**Crystals of space group Cm that contain sulfur compared by effective hole mass, effective electron mass, formation energy and volume per atom**

None of the numbers in this table were measured. They are the effective hole mass, effective electron mass, formation energy and volume per atom of 9 crystals of space group Cm that contain sulfur, computed with PBEsol in VASP.

\begin{tabular}{lrrrr}
\hline
crystal & hole mass (mₑ) & electron mass (mₑ) & formation energy (eV/atom) & volume per atom (Å³) \\
\hline
Nb2B2SO7 & 1.27 & 1.83 & -2.295 & 10.00 \\
Cs2Y2Hg2Se3S3 & 0.46 & 0.25 & -1.296 & 29.43 \\
MgZn2CdSe3S & 0.31 & 0.12 & -0.800 & 23.88 \\
Zn5SeS4 & 0.35 & 0.15 & -0.780 & 19.83 \\
ZnCd6S7 & 0.29 & 0.12 & -0.640 & 23.92 \\
Cd5SeS4 & 0.25 & 0.10 & -0.605 & 25.46 \\
Cd3SeS2 & 0.26 & 0.09 & -0.595 & 25.91 \\
ZnCu2SiSeS3 & 0.45 & 0.17 & -0.534 & 18.32 \\
Ge3Sn2TeSe2S2 & 0.13 & 0.16 & -0.273 & 24.38 \\
\hline
\end{tabular}

As a rule of thumb, the formation energy runs against the effective hole mass here. A crystal whose effective hole mass is larger mostly has a formation energy that is lower. One exception is ZnCu2SiSeS3. Its effective hole mass of 0.45 mₑ is larger than the 0.29 mₑ of ZnCd6S7, but its formation energy, at -0.534 eV/atom, is higher than that of ZnCd6S7, at -0.640 eV/atom. Of all the crystals in the table, Ge3Sn2TeSe2S2 has the highest formation energy, at -0.273 eV/atom, and Nb2B2SO7 has the lowest, at -2.295 eV/atom.